The table below gives the energy above the bulk and mean nearest-neighbour distance of 10 sheets that contain selenium, calculated with SevenNet-0+D3(BJ) in SevenNet.

```
crystal           form  energy above the bulk (J/m²)  mean nearest-neighbour distance (Å)
MoSe2         3 layers                         0.544                                2.533
Al2SeS        3 layers                         0.290                                2.373
Sn3Se4S2      2 layers                         0.328                                2.655
GeSn2Se6  single layer                         0.293                                2.609
Sn3Se2S4  single layer                         0.289                                2.605
BiSe2         2 layers                         0.668                                2.631
GaInTeSe  single layer                         0.454                                2.630
HfSeS     single layer                         0.436                                2.586
In6Se5S   single layer                         0.278                                2.632
AlAuSe2       2 layers                         0.506                                2.437
```

The highest energy above the bulk in the table belongs to BiSe2, at 0.668 J/m², and the lowest to In6Se5S, at 0.278 J/m². Knowing the energy above the bulk of a crystal here says little about its mean nearest-neighbour distance. Of the crystals listed, 5 contain sulfur. Their mean energy above the bulk is 0.324 J/m², compared with 0.493 J/m² for the others.